Calculated density of states near the Fermi level, work function and surface energy of films that contain zirconium

This table collects the density of states near the Fermi level, work function and surface energy of 14 films that contain zirconium. Each value was calculated in CP2K with PBEsol.

```
crystal,crystal structure,film,DOS within 0.2 eV of the Fermi level (states/eV per atom),work function (eV),surface energy (J/m²)
ZrPtSi2(010),Pmc2_1,13.9 Å,0.65,3.05,2.5
Zr2Hf3C5(010),Immm,9.3 Å,0.16,4.31,2.0
ZrRuAs(10-10),P-62m,5.7 Å,0.75,3.83,2.3
Zr3Hf3SiC2N3(010),Cm,15.0 Å,0.31,3.06,3.3
ZrTi2N3(010),Immm,8.7 Å,0.46,2.74,1.6
ZrVC2(110),P4/mmm,8.9 Å,0.36,3.79,1.2
ZrHfCN(11-20),R3m,4.9 Å,0.36,3.50,3.5
ZrTiSi4(010),Amm2,7.2 Å,0.63,4.51,2.2
ZrTiSi2(010),Pmc2_1,15.4 Å,0.62,3.82,2.5
ZrHfTi4N6(100),C2/m,9.2 Å,0.34,3.45,3.0
ZrHfSi2(010),Pmc2_1,10.5 Å,0.63,4.01,2.5
ZrHf3N4(11-20),R-3m,4.8 Å,0.63,3.58,3.2
ZrTi4N5(001),Immm,15.1 Å,0.43,3.07,2.9
ZrTi2WC4(11-20),R-3m,7.8 Å,0.33,3.97,3.4
```

The values in the table reveal no clear connection between surface energy and work function. Averaged over the 6 crystals that contain nitrogen, the work function is 3.23 eV. For the remaining crystals the mean is 3.91 eV. The work function ranges from 2.74 eV for ZrTi2N3(010) to 4.51 eV for ZrTiSi4(010).